Table of crystals that contain iron with their Debye temperature, volume per atom, Poisson's ratio and elastic constant C11

Here we compare 13 crystals that contain iron by their Debye temperature, volume per atom, Poisson's ratio and elastic constant C11. All values come from calculations with PET-OMat-S in UPET.

```
crystal	elastic Debye temperature (K)	volume per atom (Å³)	Poisson's ratio	C11 (GPa)
Fe2Ni (antifluorite)	76	13.508	0.492	125.09
MnFeSb (P-62m)	205	15.775	0.410	123.35
LaLuFe4 (F-43m)	255	16.427	0.302	114.67
FeNi2Pt (R-3m)	370	12.530	0.321	337.82
LaZnFeO4 (R3m)	388	14.131	0.347	168.70
Fe2CoNi2 (R3m)	397	11.141	0.336	278.13
Mn3Fe2 (I4/mmm)	438	11.108	0.328	231.17
VFeRu2 (Heusler)	445	13.440	0.298	310.20
MnCr2Fe (P4/mmm)	458	11.277	0.294	240.61
Fe2Co3Ni3 (P-4m2)	470	10.994	0.287	235.64
Mn6FeNi (Pm-3)	492	10.847	0.196	300.24
Ti2AlFeO6 (R-3)	518	10.705	0.347	249.62
Fe7Ru (P-6m2)	527	10.792	0.105	319.11
```

The lowest Poisson's ratio belongs to Fe7Ru (0.105), the highest Poisson's ratio to Fe2Ni (0.492). As a rule, the Poisson's ratio is lower where the Debye temperature is higher. Compare Ti2AlFeO6 with LaLuFe4: the Debye temperature is 518 K for Ti2AlFeO6 and 255 K for LaLuFe4, while the Poisson's ratio is 0.347 and 0.302. So the crystal with the higher Debye temperature here has the higher Poisson's ratio. A similar Debye temperature, 518 K for Ti2AlFeO6 and 527 K for Fe7Ru, does not bring a similar Poisson's ratio. The values are 0.347 and 0.105.